Using LDA calculations run in CP2K 2026.2, the band gap and effective electron mass were determined for 16 crystals that contain nitrogen. The results are shown below. Of the quantities in the table, the mean atomic mass is the one that follows from the formula rather than from a calculation.

| crystal | band gap (eV) | electron mass (mₑ) | mean atomic mass (u) |
|---|---|---|---|
| BN (P6_3/mmc) | 3.4 | 0.506 | 12.41 |
| B4PN3 (P-43m) | 1.7 | 0.352 | 14.53 |
| NaNO3 (R-3c) | 3.0 | 2.506 | 17.00 |
| CaMgHN (I4_1md) | 1.5 | 0.704 | 19.85 |
| B4AsN3 (P-6m2) | 0.4 | 0.076 | 20.02 |
| Mg2NCl (R-3m) | 2.2 | 0.233 | 24.52 |
| GaNO4 (I-4) | 4.2 | 0.562 | 24.62 |
| Sc2GaBN4 (Pm) | 1.8 | 0.759 | 28.31 |
| Sc2AlGaN4 (R3m) | 0.6 | 0.355 | 30.33 |
| GaAlN2 (Pca2_1) | 3.2 | 0.272 | 31.18 |
| ScAl2InN4 (I-4) | 2.7 | 0.339 | 33.72 |
| SiGe5N8 (I-4) | 2.8 | 0.298 | 35.95 |
| InBN2 (Pmn2_1) | 1.2 | 0.362 | 38.41 |
| ScGaInN3 (P2_1) | 2.2 | 0.421 | 45.25 |
| ScInN2 (P-4m2) | 1.3 | 0.280 | 46.95 |
| Y2GaAsN4 (Pm) | 0.7 | 2.615 | 47.31 |

Among all entries, the largest effective electron mass is found for Y2GaAsN4 and the smallest effective electron mass for B4AsN3, with values of 2.615 mₑ and 0.076 mₑ respectively. No clear relation between the effective electron mass and the band gap is apparent in this table.